Each of the 8 crystals that contain iron in the table was calculated with revPBE using SIESTA, and the columns give their degree of spin polarisation near the Fermi level, maximum atomic spin moment and density of states near the Fermi level. The atomic positions and cell shapes had already been relaxed with LDA before the present calculations.

| crystal | degree of spin polarisation (%) | max. spin moment of an atom (μB) | DOS within 0.2 eV of the Fermi level (states/eV per atom) |
|---|---|---|---|
| Fe2Pt3 (R-3m) | 12.84 | 2.7 | 1.0 |
| Fe2CoNiB2 (Fmm2) | 31.25 | 1.8 | 0.9 |
| FeCoRuSi (F-43m) | 33.13 | 2.9 | 0.5 |
| Fe3CoNiPt (P3m1) | 47.69 | 2.6 | 0.8 |
| HfTiFe2O6 (R3) | 49.42 | 3.4 | 0.5 |
| Fe2Pd3 (R-3m) | 53.43 | 2.9 | 1.0 |
| La2TiFeO6 (P4/mmm) | 59.13 | 1.8 | 0.4 |
| FeCoIrSi (F-43m) | 61.34 | 2.8 | 1.0 |

No clear trend links the degree of spin polarisation near the Fermi level to the maximum atomic spin moment among the entries listed.